**Volumes per atom in crystals that contain silicon**

I ran PBE calculations in VASP 6.6.1 for 13 crystals that contain silicon, and the table collects the resulting volumes per atom. No calculation lies behind the mean atomic mass. The formula fixes it.

```
crystal     structure  volume per atom (Å³)  mean atomic mass (u)
Nd3Ni6Si2       Im-3m                 16.18                    76
Pr2Ni17Si9       Fmmm                 12.56                    55
Si2Ge5Sn        P-42m                 24.24                    67
Ti2NiRuSi2     P2_1/m                 13.92                    52
Mg2SiSn2O8       C2/m                 11.74                    34
TiSiO4         P2_1/c                  9.30                    23
ZrHf2TaSi8       C222                 15.86                    71
SiGeN2O            Cm                 13.09                    29
Mg2SiCO6          R32                 10.43                    18
BaAl2SiPb        P3m1                 28.06                    85
Mn4SiP8        I4_1/a                 15.38                    38
YAl2Si2         P-3m1                 20.14                    40
CuSi2P3          P3m1                 18.33                    35
```

If I sort the table by volume per atom, BaAl2SiPb comes out on top at 28.06 Å³ and TiSiO4 at the bottom at 9.30 Å³. The mean atomic mass and the volume per atom largely move in step: the higher the one, the larger the other, as a rule. Pr2Ni17Si9 and CuSi2P3 break the pattern. With 55 u, Pr2Ni17Si9 has the higher mean atomic mass (against 35 u for CuSi2P3), while its volume per atom of 12.56 Å³ is smaller than the 18.33 Å³ of CuSi2P3.